**C-axis Drude plasma energy, c-axis product of resistivity and mean free path and formation energy for a set of crystals that contain palladium**

Calculations with PBEsol in the unnamed plane-wave code were carried out for 11 crystals that contain palladium. The table gives the resulting c-axis Drude plasma energy, c-axis product of resistivity and mean free path and formation energy. The mean atomic mass is not a product of the calculations. It is fixed by the chemical formula.

```
crystal    structure  c-axis Drude plasma energy (eV)  c-axis product of resistivity and mean free path (×10⁻¹⁶ Ω m²)  formation energy (eV/atom)  mean atomic mass (u)
SrPdAs      P6_3/mmc                              1.4                                                           51.45                      -0.963                  89.7
SrPdGe3         I4mm                              4.1                                                           20.37                      -0.614                  82.4
La2CuPd       P4/mmm                              4.8                                                           10.83                      -0.381                 111.9
AgPd2Sn        P-6m2                              4.9                                                           15.85                      -0.161                 109.9
AuPd2SnSb       P3m1                              5.1                                                           13.81                      -0.335                 130.1
LuPdGe        P6_3mc                              5.3                                                            7.45                      -0.933                 118.0
AlCuPd2       P4/mmm                              5.7                                                           13.11                      -0.637                  75.8
Au2PdSn        P-6m2                              6.1                                                           10.39                      -0.005                 154.8
Pd3Pt         I4/mmm                              6.3                                                            4.61                      -0.015                 128.6
PdTe       NiAs type                              6.9                                                            6.76                      -0.377                 117.0
In4NiPd       P4/mmm                              6.9                                                           10.72                      -0.278                 104.1
```

SrPdAs shows the largest c-axis product of resistivity and mean free path, 51.45 ×10⁻¹⁶ Ω m², whereas Pd3Pt shows the smallest, 4.61 ×10⁻¹⁶ Ω m². Crystals with a higher c-axis Drude plasma energy tend to have a smaller c-axis product of resistivity and mean free path. Comparing AuPd2SnSb with La2CuPd gives a counterexample. The c-axis Drude plasma energy is higher for AuPd2SnSb (5.1 eV against 4.8 eV), while the c-axis product of resistivity and mean free path is larger (13.81 ×10⁻¹⁶ Ω m² against 10.83 ×10⁻¹⁶ Ω m²).